This table holds calculated maximum atomic spin moments for 8 crystals that contain zinc. The calculations used r2SCAN as implemented in VASP 6.6.1. The crystal structures were relaxed beforehand with PBE+U. Mean atomic mass is taken from the formula, not from the calculations.

\begin{tabular}{lrrr}
\hline
crystal & structure & mean atomic mass (u) & max. spin moment of an atom (μB) \\
\hline
Mn4Zn3O6F6 & I-43m & 32.9 & 4.0 \\
LiMnZnF6 & P321 & 26.8 & 3.8 \\
Zn3Cr4O6F6 & I-43m & 32.3 & 3.0 \\
ScZn2CrO5 & P6\_3/mmc & 34.2 & 2.9 \\
ZnCoNiF6 & P4\_2nm & 33.0 & 2.8 \\
Zn2CoNiO4 & C2/m & 39.0 & 2.7 \\
RbZn3NiF9 & P-6c2 & 36.5 & 1.8 \\
Mg2Zn7NiO10 & Cm & 36.2 & 1.6 \\
\hline
\end{tabular}

Where the mean atomic mass is higher, the maximum atomic spin moment is usually smaller. Zn2CoNiO4 runs against this: its mean atomic mass is higher than that of Mg2Zn7NiO10 (39.0 u against 36.2 u), yet its maximum atomic spin moment is larger (2.7 μB against 1.6 μB). Although Mn4Zn3O6F6 and ZnCoNiF6 are close in mean atomic mass (32.9 u and 33.0 u), the maximum atomic spin moment of Mn4Zn3O6F6 is 4.0 μB and that of ZnCoNiF6 is 2.8 μB. Averaged over the 4 crystals that contain nickel, the maximum atomic spin moment is 2.2 μB. Averaged over the others, it is 3.4 μB. Of all entries, Mn4Zn3O6F6 shows the largest maximum atomic spin moment (4.0 μB) and Mg2Zn7NiO10 the smallest maximum atomic spin moment (1.6 μB).